Table of densities of states near the Fermi level for crystals that contain titanium

Below are 11 crystals that contain titanium with their densities of states near the Fermi level. The values come from LDA calculations run in VASP. The mean atomic mass is taken from the formula of each crystal. It is not a result of the calculations.

| crystal | structure | DOS within 0.2 eV of the Fermi level (states/eV per atom) | mean atomic mass (u) |
|---|---|---|---|
| Hf2Ti4CN | P-3m1 | 0.78 | 71.8 |
| TiNi | Cmcm | 0.71 | 53.3 |
| LaTi3Si4 | Pm | 0.55 | 49.4 |
| Ti3NbN4 | R-3m | 0.42 | 36.6 |
| TiGe | rock salt | 0.31 | 60.2 |
| TiMoN | I4_1md | 0.77 | 52.6 |
| TiB | Pnma | 0.51 | 29.3 |
| Ti3Cr3S | Cm | 0.78 | 47.4 |
| Sr2TiBiO6 | P4/mmm | 0.09 | 52.8 |
| TiNb2CoCu6 | P4mm | 0.76 | 67.4 |
| TiTaMo4 | Cmmm | 0.57 | 102.1 |

The density of states near the Fermi level does not follow the mean atomic mass in any consistent way here. With 52.6 u and 52.8 u, TiMoN and Sr2TiBiO6 have almost equal mean atomic masses. Their densities of states near the Fermi level, 0.77 states/eV per atom and 0.09 states/eV per atom, are clearly apart.